**Table of change in volume per atom and density of states near the Fermi level for point defects in crystals that contain titanium**

Below are 7 point defects in crystals that contain titanium with their change in volume per atom and density of states near the Fermi level. The values come from MS2 calculations run in VASP 6.6.1.

```
crystal	crystal structure	defect	change in volume (%)	DOS within 0.4 eV of the Fermi level (states/eV per atom)
Ti2AlC	P6_3/mmc	25% Sn	1.7	0.39
Zr2TiN3	P-3m1	8.33% F	1.4	0.39
TiRu	CsCl type	25% Mn	-2.3	0.40
Ti2Al3Ru	I-4m2	16.7% Ge	-0.3	0.52
TiRu5W4	P4/mmm	25% Ta	1.4	0.86
Ti5Ga3	P6_3/mcm	16.7% Zn	-0.1	1.00
TiCo2	cubic Laves	25% Sc	2.5	1.26
```

Between the density of states near the Fermi level and the change in volume per atom, this table shows no clear connection.